Using the chgnet package with CHGNet 0.3.0, volume per atom and density were computed for 15 crystals that contain platinum, and these values make up the table below. The mean atomic mass is not a calculated result: it follows directly from the formula.

```
crystal         structure  volume per atom (Å³)  density (g/cm³)  mean atomic mass (u)
FeCo2Pt              P2/m                  12.3           12.466                 92.20
Fe2NiPt              Pmm2                  12.5           12.117                 91.37
Fe3Pt          Cu3Au type                  13.0           11.579                 90.65
NiPt                 C2/m                  13.3           15.818                126.89
FeNiPt2              Cmmm                  13.5           15.519                126.17
Fe2CoPt2Ir3          Pmm2                  13.6           17.371                142.18
CrFePdPt             Pmm2                  13.7           12.408                102.34
FePt                 R-3m                  13.8           15.061                125.46
FeCuPt2              Pmmm                  14.0           15.131                127.39
CuPt                 R-3m                  14.0           15.327                129.31
LiPt              WC type                  14.1           11.908                101.01
TiPtSn       half-Heusler                  20.0            9.997                120.55
PtSn2            fluorite                  23.1           10.378                144.17
GdPtBi       half-Heusler                  26.2           11.843                187.10
LaPtBi       half-Heusler                  28.2           10.661                180.99
```

- Volume per atom and mean atomic mass tend to move together here, a larger volume per atom mostly coming with a higher mean atomic mass.
- Against the tendency, TiPtSn combines a larger volume per atom than Fe2CoPt2Ir3 (20.0 Å³ against 13.6 Å³) with a mean atomic mass that is lower (120.55 u against 142.18 u).
- Averaged over the 8 crystals that contain iron, the volume per atom comes to 13.3 Å³, compared with 19.8 Å³ for the rest.